## Maximum zone-centre phonon frequencies without LO shift of crystals that contain strontium

The entries in the table are the maximum zone-centre phonon frequencies without LO shift of 8 crystals that contain strontium, computed with MACE-MPA-0 in MACE. No calculation enters the mean atomic mass. It follows from the formula of each crystal.

```
crystal             max. phonon at Γ, no LO shift (cm⁻¹)  mean atomic mass (u)
SrTe (rock salt)                                   109.8                107.61
SrTa2PbO6 (P4/mmm)                                 556.6                 75.27
SrPBr (I4mm)                                       330.0                 66.17
SrSnS3 (P6_3mc)                                    329.0                 60.50
Sr2NbPbO6 (I4/m)                                   695.7                 57.13
BaSrZr2O6 (P4/mmm)                                 751.4                 50.34
Sr2ZrRuO6 (P4/mmm)                                 713.5                 46.35
SrZrAl2O6 (I-42m)                                  730.9                 32.88
```

If the crystals are compared in pairs, the one with the higher maximum zone-centre phonon frequency without LO shift mostly has the lower mean atomic mass. SrTa2PbO6 and SrSnS3 show that the rule can fail. The maximum zone-centre phonon frequency without LO shift is higher for SrTa2PbO6 (556.6 cm⁻¹) than for SrSnS3 (329.0 cm⁻¹), whereas the mean atomic mass is higher for SrTa2PbO6 (75.27 u) than for SrSnS3 (60.50 u). Averaged over the 5 crystals that contain oxygen, the maximum zone-centre phonon frequency without LO shift is 689.6 cm⁻¹. For the remaining crystals the mean is 256.3 cm⁻¹.